Using MACE with MACE-MPA-0, I calculated the formation energy and volume per atom of 13 crystals of space group Imm2 that contain selenium, and these are the values. The mean atomic mass is not a calculated result but follows from the formula.

| crystal | formation energy (eV/atom) | mean atomic mass (u) | volume per atom (Å³) |
|---|---|---|---|
| Hg3Te2Se | -0.20 | 156.0 | 35.0 |
| CdPb2TeSe2 | -0.47 | 135.4 | 29.8 |
| BiSb3Te4Se2 | -0.04 | 124.3 | 30.9 |
| Zn2PbTe2Se | -0.42 | 112.0 | 33.0 |
| Cd3Te2Se | -0.53 | 111.9 | 34.4 |
| Mg2PbTe2Se | -0.73 | 98.3 | 36.5 |
| Zn3Te2Se | -0.56 | 88.4 | 27.6 |
| RbK3Te4Se | -0.58 | 88.0 | 45.4 |
| Zn2HgSe2S | -0.54 | 86.9 | 24.7 |
| Zn2CdSe3 | -0.69 | 80.0 | 25.7 |
| Cu2GeSe3 | -0.25 | 72.8 | 22.2 |
| Sn2SeS3 | -0.38 | 68.8 | 24.9 |
| MnGe3Se2S2 | -0.27 | 61.9 | 20.8 |

Most crystals with a higher mean atomic mass also have a larger volume per atom. This does not hold for CdPb2TeSe2 and RbK3Te4Se. With 135.4 u against 88.0 u, CdPb2TeSe2 has the higher mean atomic mass, yet its volume per atom is smaller: 29.8 Å³ against 45.4 Å³. BiSb3Te4Se2 likewise does not follow the tendency when compared with Mg2PbTe2Se. Its mean atomic mass is higher (124.3 u versus 98.3 u), but its volume per atom is smaller (30.9 Å³ versus 36.5 Å³). Replacing one element by the next in its group, as in Zn3Te2Se 27.6 Å³, Cd3Te2Se 34.4 Å³, Hg3Te2Se 35.0 Å³, raises the volume per atom at each step. The mean volume per atom is 34.1 Å³ for the 8 crystals that contain tellurium and 23.7 Å³ for the remaining ones.